**Table of crystals of space group R3m with their Poisson's ratio, volume per atom and estimated Vickers hardness**

I calculated the Poisson's ratio, volume per atom and estimated Vickers hardness for 6 crystals of space group R3m with PBEsol, using the unnamed plane-wave code, and put the results in the table below.

```
crystal,Poisson's ratio,volume per atom (Å³),estimated Vickers hardness (GPa)
Al2In3P5,0.2879,23.335,5.5
AlGa4As5,0.2474,22.701,6.4
AlIn4As5,0.2914,27.070,4.2
Al3In2As2P3,0.2833,23.307,5.5
Al3GaInN5,0.2790,11.608,14.1
Si7Sn3,0.2542,24.004,6.2
```

The estimated Vickers hardness ranges from 4.2 GPa for AlIn4As5 up to 14.1 GPa for Al3GaInN5. There is a general tendency for the estimated Vickers hardness to be lower where the Poisson's ratio is higher, with some exceptions. It doesn't hold for Al3GaInN5 and AlGa4As5. With 0.2790 against 0.2474, Al3GaInN5 has the higher Poisson's ratio of the two, yet its estimated Vickers hardness (14.1 GPa) is higher than that of AlGa4As5 (6.4 GPa).